Values of change in volume per atom and distance to the site's neighbours were computed with SevenNet-l3i5 in SevenNet for 15 point defects in crystals that contain carbon. They are listed below.

| crystal | crystal structure | defect | change in volume (%) | mean distance to neighbours (Å) |
|---|---|---|---|---|
| TiTa3C4 | Pm-3m | Cl-doped, cell of 32 atoms | 1.8 | 2.400 |
| NbSiC2 | P3m1 | P-doped, cell of 36 atoms | −0.7 | 1.843 |
| Hf2TaNbC4 | C2/m | 12.5% Y | 1.4 | 2.394 |
| ZrHfAl4C5 | R3m | 6.67% N | −0.9 | 2.055 |
| Nb3W2C2N3 | P3m1 | 12.5% B | 0.5 | 2.282 |
| Si3Ge3SnC | Cm | In-doped, cell of 32 atoms | −0.5 | 2.262 |
| MgCN2 | R-3m | Se-doped, cell of 64 atoms | 3.3 | 1.718 |
| SiSnC2 | P3m1 | In-doped, cell of 48 atoms | −0.1 | 2.180 |
| SnC | zinc blende | 6.25% N | −0.1 | 2.212 |
| Si7SnC8 | R3m | 14.3% Ga | 2.4 | 2.011 |
| B4C | R-3m | 8.33% Si | 5.8 | 1.924 |
| V4AlC3 | P6_3/mmc | 5.56% B | 0.1 | 2.175 |
| NaLi3C4 | Pmm2 | P-doped, cell of 32 atoms | 2.7 | 1.619 |
| Ta2CN | Cmc2_1 | B-doped, cell of 32 atoms | 0.7 | 2.298 |
| GeC | P3m1 | B-doped, cell of 40 atoms | 0.7 | 2.061 |

No clear relation between the distance to the site's neighbours and the change in volume per atom can be seen in this table. The largest distance to the site's neighbours in the table is that of Cl-doped TiTa3C4, 2.400 Å, and the smallest is that of P-doped NaLi3C4, 1.619 Å. Averaged over the 3 crystals that contain tantalum, the distance to the site's neighbours is 2.364 Å, compared with 2.029 Å for the remaining crystals.